**Computed net spin moment per atom and density of crystals of space group I4/mmm**

For 8 crystals of space group I4/mmm we compute the net spin moment per atom and density with PBEsol in the unnamed plane-wave code. The table gives the values. We take the mean atomic mass directly from the formula, not from the calculations.

```
crystal     mean atomic mass (u)  net moment per atom (μB)  density (g/cm³)
K2CuF4                        31                      0.00            3.433
Ti2Co                         52                      0.07            6.231
CeRu2Si2                      80                      0.06            7.985
CoCu8                         63                      0.11            9.346
HoRu2Ge2                     102                      0.74            9.785
MnFeNi4Pt2                    92                      1.21           12.670
HoOs2Ge2                     138                      0.73           13.127
NiPt2                        150                      0.46           18.293
```

MnFeNi4Pt2 gives the largest net spin moment per atom, 1.21 μB. At the other end, K2CuF4 gives 0.00 μB. Crystals with a higher density mostly have a larger net spin moment per atom as well. A case that does not fit is the comparison of NiPt2 (density 18.293 g/cm³, net spin moment per atom 0.46 μB) with HoRu2Ge2 (density 9.785 g/cm³, net spin moment per atom 0.74 μB), where the higher density is accompanied by a smaller net spin moment per atom.